# A table of crystals of space group I-42m with their formation energy, minimum optical phonon frequency and band gap

The table below lists the formation energy, minimum optical phonon frequency and band gap of 14 crystals of space group I-42m, all calculated with LDA in CP2K.

```
crystal     formation energy (eV/atom)  min. optical phonon at Γ (cm⁻¹)  band gap (eV)
GaIn3S4                        -0.5855                            -50.1           0.00
GaIn3Se4                       -0.4388                            -37.8           0.00
GaInTl2Se4                     -0.5063                             15.9           0.16
Rb2HgSnTe4                     -0.5862                             27.2           0.40
TiCu2HgTe4                     -0.1965                             36.0           0.00
Cu2HgPbTe4                     -0.0767                             38.6           0.00
Cu2HgGeTe4                     -0.0754                             38.6           0.00
Cs2GaInSe4                     -0.9249                             49.8           1.77
KTl2AsO4                       -1.3036                             50.8           0.20
In4AsP3                        -0.2159                             60.2           0.27
ZnCu2GeSe4                     -0.3435                             60.7           0.00
Rb2GaInSe4                     -0.9270                             63.6           1.86
K2GaInSe4                      -0.9376                             69.8           1.83
Al4AsP3                        -0.6005                            124.8           1.34
```

On the whole, the formation energy is lower where the band gap is larger, although this is a tendency and not a strict rule. In4AsP3 and GaIn3S4 go against the tendency. Although the band gap of In4AsP3 is larger (0.27 eV versus 0.00 eV), its formation energy is higher than that of GaIn3S4 (-0.2159 eV/atom versus -0.5855 eV/atom). Averaged over the 4 crystals that contain copper, the formation energy is -0.1730 eV/atom, compared with -0.7026 eV/atom for the remaining crystals. When you read the phonon frequencies below, look first for negative numbers. By convention these denote imaginary frequencies, which show that the structure in this form is not stable.